## Density of states near the Fermi level, distance to the site's neighbours and substitution energy calculated for point defects in crystals that contain silicon

Calculated values of density of states near the Fermi level, distance to the site's neighbours and substitution energy are given below for 10 point defects in crystals that contain silicon. All were obtained with PBEsol using VASP.

| crystal | crystal structure | defect | DOS within 0.4 eV of the Fermi level (states/eV per atom) | mean distance to neighbours (Å) | substitution energy (eV) |
|---|---|---|---|---|---|
| Si3Ge2C | P3m1 | N-doped, +2.25% biaxial strain in the (0001) plane, cell of 24 atoms | 0.132 | 1.6743 | -2.109 |
| Si3C | R3m | Al-doped, cell of 28 atoms | 0.217 | 2.1156 | -1.097 |
| SrPtSi | P2_13 | Ba-doped, cell of 24 atoms | 0.254 | 3.6521 | 0.182 |
| WSi2 | I4/mmm | Re-doped, cell of 27 atoms | 0.150 | 2.6110 | 0.240 |
| Zr2Si | I4/mcm | Sc-doped, cell of 24 atoms | 0.626 | 3.1931 | 0.448 |
| Pt2Si | I4/mmm | Ni-doped, cell of 24 atoms | 0.289 | 2.6450 | 0.471 |
| NbSi2 | I4/mmm | Zr-doped, cell of 27 atoms | 0.371 | 2.7581 | 0.487 |
| CoNi3Si8 | I4/mmm | As-doped, cell of 24 atoms | 0.228 | 2.3771 | 1.088 |
| Ni8Si3Ge | Pm | Zn-doped, cell of 24 atoms | 0.426 | 2.5766 | 1.349 |
| Ti3Co3SiGe2 | P-6 | Pb-doped, cell of 27 atoms | 0.721 | 2.6653 | 2.302 |

Where the density of states near the Fermi level is higher, the substitution energy is, as a rule, higher too. An exception is formed by Sc-doped Zr2Si and As-doped CoNi3Si8: the density of states near the Fermi level of Sc-doped Zr2Si (0.626 states/eV per atom) is higher than that of As-doped CoNi3Si8 (0.228 states/eV per atom), yet its substitution energy (0.448 eV) is lower than that of As-doped CoNi3Si8 (1.088 eV). Of all entries, the density of states near the Fermi level is highest for Pb-doped Ti3Co3SiGe2 (0.721 states/eV per atom) and lowest for N-doped Si3Ge2C (0.132 states/eV per atom). Only neutral defects are considered, and the energies are stated for exchange of atoms with the pure elements.